# Crystals that contain zinc: maximum zone-centre phonon frequency without LO shift, elastic constant C33, elastic constant C12 and shear modulus

Here we look at 9 crystals that contain zinc. For each one, the maximum zone-centre phonon frequency without LO shift, elastic constant C33, elastic constant C12 and shear modulus were calculated with PET-MAD-S 1.6, using UPET 0.3.1.

```
crystal           max. phonon at Γ, no LO shift (cm⁻¹)  C33 (GPa)  C12 (GPa)  shear modulus (GPa)
ZnHg4Se5 (I-4m2)                                197.02      65.14         28                16.32
ZnCd4Te5 (R3m)                                  186.03      69.89         29                13.45
ZnPbTe2 (R-3m)                                  121.03      79.19         39                18.47
BaZn2TeC (P3m1)                                 546.48     136.04         41                27.62
ZnCdSi2As4 (I-4)                                384.71      95.99         49                38.76
MgZn2CdS4 (P3m1)                                382.21     118.84         50                23.10
MgZnSe2 (R-3m)                                  275.55     130.01         52                31.67
ZnS (wurtzite)                                  333.72     142.54         56                33.11
YZnAgP2 (P3m1)                                  306.17     148.64         63                17.39
```

The elastic constant C33 and the elastic constant C12 tend to rise together in this table, although not without exception. Compared with MgZn2CdS4, BaZn2TeC has the higher elastic constant C33 (136.04 GPa against 118.84 GPa), yet its elastic constant C12 of 41 GPa is lower than the 50 GPa of MgZn2CdS4. The elastic constant C33 ranges from 65.14 GPa for ZnHg4Se5 up to 148.64 GPa for YZnAgP2.